# Point defects in crystals that contain arsenic: calculated defect formation energy, maximum shift of a host atom and density of states near the Fermi level

The following table reports calculated defect formation energy, maximum shift of a host atom and density of states near the Fermi level for 7 point defects in crystals that contain arsenic, obtained with r2SCAN+rVV10 in the unnamed plane-wave code.

| crystal | crystal structure | defect | defect formation energy (eV) | max. shift of a host atom (Å) | DOS within 0.4 eV of the Fermi level (states/eV per atom) |
|---|---|---|---|---|---|
| NaFeAs | P4/nmm | Na vacancy, cell of 23 atoms | 1.047 | 0.1 | 0.592 |
| Pd3Pb2As | R-3m | Pd-on-Pb antisite, cell of 24 atoms | 0.072 | 0.3 | 0.379 |
| Nb2AsC | P6_3/mmc | As vacancy, cell of 31 atoms | 2.640 | 0.0 | 0.376 |
| Al3GaIn2As6 | C2/m | In vacancy, cell of 35 atoms | 1.165 | 0.6 | 0.343 |
| ThSc3As4 | Pm-3m | Sc-on-Th antisite, cell of 32 atoms | −0.873 | 0.1 | 0.244 |
| SrCu4As2 | R-3m | Sr vacancy, cell of 27 atoms | 3.179 | 0.1 | 0.223 |
| TaNbAsP | Imm2 | Ta-on-Nb antisite, cell of 36 atoms | 0.267 | 0.0 | 0.191 |

The defect formation energy does not follow the maximum shift of a host atom in any clear way across the table. Values of the defect formation energy span the interval between −0.873 eV, found for the Sc-on-Th antisite in ThSc3As4, and 3.179 eV, found for the Sr vacancy in SrCu4As2.

All defects considered are neutral, with energies given for atoms exchanged with the pure elements.